Listed below are the maximum zone-centre phonon frequency without LO shift, minimum direct gap and minimum optical phonon frequency of 10 crystals that contain zinc. All values were calculated with revPBE in SIESTA.

| crystal | max. phonon at Γ, no LO shift (cm⁻¹) | minimum direct gap (eV) | min. optical phonon at Γ (cm⁻¹) |
|---|---|---|---|
| Cu2ZnSnS4 (I-4) | 314.99 | 0.15 | 68.2 |
| ZnHgS2 (P3m1) | 297.03 | 0.56 | 43.1 |
| ZnSiN2 (P3m1) | 986.42 | 0.61 | 157.8 |
| ZrZnCu2S4 (I-4) | 350.36 | 1.40 | 66.7 |
| Zn2SeS (Pmn2_1) | 289.95 | 1.49 | 69.7 |
| CdZnS2 (P3m1) | 298.68 | 1.49 | 53.0 |
| ZnPbS2 (P3m1) | 284.12 | 1.85 | 31.9 |
| MgZnS2 (P3m1) | 347.01 | 2.50 | 84.0 |
| ZnF2 (P4_2/mnm) | 477.09 | 4.10 | 45.0 |
| MgZnF4 (Cmmm) | 478.55 | 5.19 | 66.7 |

The minimum direct gap and the maximum zone-centre phonon frequency without LO shift show no clear relation in this table. For the 7 crystals that contain sulfur, the mean minimum direct gap is 1.35 eV, compared with 3.30 eV for the rest.